Crystals of space group I4/mmm that contain germanium and their Debye temperature and Poisson's ratio

This section treats 7 crystals of space group I4/mmm that contain germanium. The table gives their Debye temperature and Poisson's ratio, each computed with PBEsol in the unnamed code.

```
crystal,elastic Debye temperature (K),Poisson's ratio
FeSiGe,566.9,0.228
NbGe2,505.6,0.184
Sc2Al4FeGe2,470.2,0.260
ThRu2Ge2,336.6,0.306
Ni3PtSi4Ge4,313.3,0.376
CoGe2,272.6,0.394
Sc2FeGe2Sn4,258.8,0.333
```

Crystals with a higher Poisson's ratio mostly have a lower Debye temperature. FeSiGe and NbGe2 depart from the trend. With a Poisson's ratio of 0.228, FeSiGe exceeds NbGe2 (0.184), yet the Debye temperature of FeSiGe, 566.9 K, is higher than that of NbGe2, 505.6 K. Among these crystals, CoGe2 has the highest Poisson's ratio, 0.394, and NbGe2 the lowest, 0.184.